### Table of density of states near the Fermi level and work function for films that contain tungsten

Below are density of states near the Fermi level and work function for 8 films that contain tungsten. Every value is a calculated result. The calculations used AM05 and were run in Quantum ESPRESSO 7.5. PBE was used for an earlier relaxation of the crystal structures.

| crystal | crystal structure | film | DOS within 0.2 eV of the Fermi level (states/eV per atom) | work function (eV) |
|---|---|---|---|---|
| W3SbP2(100) | – | 9 Å, Sb at the surface | 0.6 | 4.7 |
| WMoSb2(11-20) | P-6m2 | 7.1 Å | 0.7 | 4.3 |
| TaW(010) | Cmmm | 13.8 Å | 0.9 | 4.7 |
| WP(100) | – | 9 Å, P at the surface | 0.6 | 4.9 |
| Ta3Nb2W5(100) | – | 8 Å, Nb at the surface | 1.1 | 3.8 |
| Ta3V2W5(100) | – | 8 Å, V at the surface | 1.2 | 3.6 |
| W3Mo2Si10(010) | Fmmm | 7.9 Å | 0.6 | 4.4 |
| Ti2Ta3W5(100) | – | 8 Å, Ti at the surface | 1.3 | 3.6 |

The data show an inverse tendency. A larger work function generally comes with a lower density of states near the Fermi level. TaW(010) and W3Mo2Si10(010) are an example of an exception. Although the work function of TaW(010) is larger, at 4.7 eV against 4.4 eV, its density of states near the Fermi level is higher, at 0.9 states/eV per atom against 0.6 states/eV per atom. Consider the 4 crystals that contain tantalum. Their work function averages 3.9 eV. The remaining crystals average 4.6 eV.